Here is what I got for 12 point defects in crystals that contain scandium. The table lists their maximum gap near the Fermi level and defect formation energy, all calculated with PBE in VASP 6.6.1.

\begin{tabular}{lrrrr}
\hline
crystal & crystal structure & defect & max. gap near the Fermi level (eV) & defect formation energy (eV) \\
\hline
ScCrO3 & R3c & Sc-on-Cr antisite, cell of 40 atoms & 1.44 & -3.6 \\
LaY2ScO6 & R3 & Sc-on-Y antisite (site 2 of 2), cell of 40 atoms & 4.23 & 0.0 \\
ScIn3O6 & R3 & Sc interstitial, cell of 31 atoms & 0.73 & 0.1 \\
Sc4Te3Se3 & – & Te-on-Se antisite (6-fold site), sheet, cell of 20 atoms & 0.64 & 0.8 \\
Sc2GaN3 & P3m1 & Ga-on-Sc antisite (site 2 of 4), cell of 36 atoms & 2.02 & 2.7 \\
Sc2GeTe4 & I-4m2 & Ge-on-Sc antisite (site 2 of 2), cell of 35 atoms & 0.42 & 3.2 \\
ScAlInN3 & P3m1 & N interstitial, cell of 25 atoms & 0.52 & 3.4 \\
ScAlN2 & C2/m & N vacancy, +1\% biaxial strain in the (11-20) plane, cell of 35 atoms & 0.32 & 3.6 \\
Sc6GaIn2N9 & P-31m & N vacancy (site 3 of 3), cell of 35 atoms & 0.40 & 3.7 \\
Sc6InN7 & Immm & In-on-Sc antisite (site 3 of 3), cell of 28 atoms & 0.65 & 4.6 \\
YSc2Al3N6 & Cm & Al vacancy (6-fold site), cell of 23 atoms & 0.87 & 5.2 \\
ScGaO3 & Cm & Sc vacancy (6-fold site), cell of 29 atoms & 2.84 & 11.8 \\
\hline
\end{tabular}

The maximum gap near the Fermi level tells you little about the defect formation energy in this table. I don't see a consistent pattern. The mean defect formation energy is 6.1 eV among the 3 crystals that contain gallium, against 1.9 eV among those that don't. The defect formation energy ranges from −3.6 eV for the Sc-on-Cr antisite in ScCrO3 up to 11.8 eV for the Sc vacancy in ScGaO3.

These are neutral defects. Their energies are for atoms exchanged with the pure elements.